Table of volume per atom and effective hole mass for crystals that contain aluminium

This table contains 17 crystals that contain aluminium. Their volume per atom and effective hole mass were not taken from experiment but calculated with PBEsol in the unnamed code.

```
crystal        structure  volume per atom (Å³)  hole mass (mₑ)
Zn2AlAgSO3            Cm                  13.7           2.427
Al3Si5N9O           Pbcm                  10.2           1.270
LuSc2AlO6          P-6m2                  11.8           1.148
LuScAl2O6          P-3m1                  10.8           1.122
AlBN2               P3m1                   8.2           1.052
Al5GaN6             P3m1                  10.6           0.759
Al4GaN5              I-4                  10.7           0.613
Al2AgAuS4            I-4                  20.5           0.613
Ga3AlN4               Pm                  11.1           0.573
AlAuS2              P3m1                  17.7           0.510
Al3AsP2               Cm                  21.2           0.305
Al2InP3             P3m1                  22.0           0.297
Al5GaAs3P3          P3m1                  21.6           0.287
AlGa4As4P             Cm                  22.2           0.135
Al2GaIn3As4P2         P1                  24.4           0.130
Al3Ga4InAs8           Pm                  23.4           0.119
Al3Ga2InSb6           Pm                  29.8           0.097
```

A tendency is seen for the volume per atom to be smaller where the effective hole mass is larger. One deviation is found for Zn2AlAgSO3 and Al5GaN6. The effective hole mass is 2.427 mₑ for Zn2AlAgSO3 and 0.759 mₑ for Al5GaN6, while the volume per atom is 13.7 Å³ and 10.6 Å³, so the volume per atom of Zn2AlAgSO3 is larger despite its larger effective hole mass. The volume per atom ranges from 8.2 Å³ for AlBN2 to 29.8 Å³ for Al3Ga2InSb6.